**The ionisation energy and electron affinity of films that contain gallium**

Calculations with PBE in SIESTA give the ionisation energy and electron affinity of the 15 films that contain gallium listed below. The geometries are those obtained by relaxing each crystal with PBEsol.

```
crystal            crystal structure    film  ionisation energy (eV)  electron affinity (eV)
AlGa4N5(100)                     I-4   7.1 Å                   5.553                   5.460
GaPO4(100)                       I-4   4.9 Å                   8.136                   5.050
AlGa2Sb2P(11-20)                P3m1   6.3 Å                   4.821                   4.707
Ga2SbAs(11-20)                   R3m   6.3 Å                   4.649                   4.616
GaInSb2(11-20)                  P3m1   6.7 Å                   4.750                   4.210
Ga2Se3(010)                       Cc  11.7 Å                   5.283                   3.911
AlGaAsP(010)                  Pmc2_1   6.8 Å                   5.018                   3.805
Ga5SbAs4(010)                     Cm   8.1 Å                   4.783                   3.801
Ga3InAs4(010)                     Cm  10.2 Å                   4.971                   3.758
AlGaIn3As5(11-20)                R3m   8.4 Å                   4.931                   3.740
GaAs(10-10)                 wurtzite  10.4 Å                   4.842                   3.714
Al2GaIn2P5(11-20)                R3m   4.0 Å                   5.592                   3.558
GaIn4P5(100)                    Imm2   4.1 Å                   5.266                   3.448
Sc2GaN3(10-10)                 P-3m1   5.4 Å                   5.057                   3.015
Sc2AlGaN4(11-20)                P3m1   8.3 Å                   4.167                   1.954
```

The highest ionisation energy belongs to GaPO4(100) (8.136 eV), the lowest ionisation energy to Sc2AlGaN4(11-20) (4.167 eV). No clear connection between the ionisation energy and the electron affinity appears among these crystals.